# Elastic constant C44, longitudinal speed of sound and minimum optical phonon frequency of crystals that contain platinum

The table lists the elastic constant C44, longitudinal speed of sound and minimum optical phonon frequency of 10 crystals that contain platinum. All values were calculated with MACE-MPA-0 in MACE.

```
crystal       structure  C44 (GPa)  longitudinal speed of sound (km/s)  min. optical phonon at Γ (cm⁻¹)
Pt2NCl            P-4m2         16                                 3.2                             65.0
Co5Pt3SiGe3        P3m1         44                                 4.4                             51.9
NiPdPt             P3m1         62                                 4.6                             73.8
ZnPt5Si          P4/mmm         64                                 4.1                             58.4
Fe3Pt        Cu3Au type         91                                 4.5                            126.5
Fe2Ni3Pt         P4/mmm        110                                 5.2                             78.2
TiPt3        Cu3Au type        130                                 4.8                            117.7
Co2NiPt          P4/mmm        140                                 5.4                            112.7
Co3Ni3PtW         P-4m2        140                                 5.4                             99.0
Co3NiPtRu5         P4mm        171                                 6.1                             61.6
```

The longitudinal speed of sound is highest for Co3NiPtRu5 and lowest for Pt2NCl. The values are 6.1 km/s and 3.2 km/s. The table shows a trend. Where the longitudinal speed of sound is higher, the elastic constant C44 is mostly higher. Co5Pt3SiGe3 is an exception. Its longitudinal speed of sound is higher than that of ZnPt5Si (4.4 km/s against 4.1 km/s). Yet its elastic constant C44 is lower: 44 GPa against 64 GPa. Mean longitudinal speed of sound: 5.3 km/s for the 5 crystals that contain nickel, 4.2 km/s for the others.

The calculations cannot tell whether each crystal can be made. Some of them are known only from calculations.